This table holds calculated maximum atomic spin moment and gap between filled and empty levels for 10 point defects in crystals that contain manganese, obtained with LDA in CP2K 2026.2. The structures had been relaxed beforehand with PBEsol.

| crystal | crystal structure | defect | max. spin moment of an atom (μB) | gap between filled and empty levels (eV) |
|---|---|---|---|---|
| MnCO3 | R-3c | Ga-doped, cell of 40 atoms | 4.8 | 0.04 |
| MnGeO3 | R-3 | In-doped, cell of 40 atoms | 4.7 | 0.00 |
| MnO | R-3m | Fe-doped, −3.6% biaxial strain in the (0001) plane, cell of 28 atoms | 4.5 | 0.00 |
| MgMn4O6 | P-1 | F interstitial, cell of 34 atoms | 4.5 | 0.32 |
| V2Mn2O7 | C2/m | P-doped, cell of 33 atoms | 4.5 | 0.13 |
| TiMnO3 | R3c | Bi-doped, cell of 40 atoms | 4.5 | 0.00 |
| MnSe | NiAs type | Se vacancy, cell of 35 atoms | 4.4 | 0.00 |
| V2MnO6 | C2/m | O vacancy (site 3 of 3), cell of 26 atoms | 4.4 | 0.53 |
| K2V2MnO7 | P-42_1m | Ti-doped, cell of 24 atoms | 4.4 | 0.03 |
| MnZnO3 | R32 | La-doped, cell of 40 atoms | 2.7 | 0.00 |

No clear relation between gap between filled and empty levels and maximum atomic spin moment showed up in this table. Across the table, the 3 crystals that contain vanadium had a mean gap between filled and empty levels of 0.23 eV, and the others one of 0.05 eV.